The data set covers 9 crystals of space group P3m1. Their densities of states near the Fermi level are computed values, from r2SCAN+rVV10 calculations run in the unnamed code. Structures were taken as relaxed with PBEsol prior to the calculations reported here. Mean atomic masses are included for reference and are derived from the formulae, not from the calculations. The calculations say nothing about whether all of these crystals can be made. Some have only ever been proposed in theory.

```
crystal	mean atomic mass (u)	DOS within 0.2 eV of the Fermi level (states/eV per atom)
Li3Ag3AsP	56	0.03
ZrHf2MoN4	75	0.37
NiRu	80	1.20
CoRu	80	0.92
CuRu	82	1.02
Li3Au3AsP	90	0.10
RhRu	102	1.03
GeSnPb3C3	106	0.14
IrRu	147	0.83
```

At 1.20 states/eV per atom, the density of states near the Fermi level of NiRu is the highest in the table, whereas that of Li3Ag3AsP, at 0.03 states/eV per atom, is the lowest. There is no discernible trend connecting mean atomic mass with density of states near the Fermi level in this set. Of the crystals in the table, 5 contain ruthenium. Their mean density of states near the Fermi level is 1.00 states/eV per atom, whereas the others average 0.16 states/eV per atom.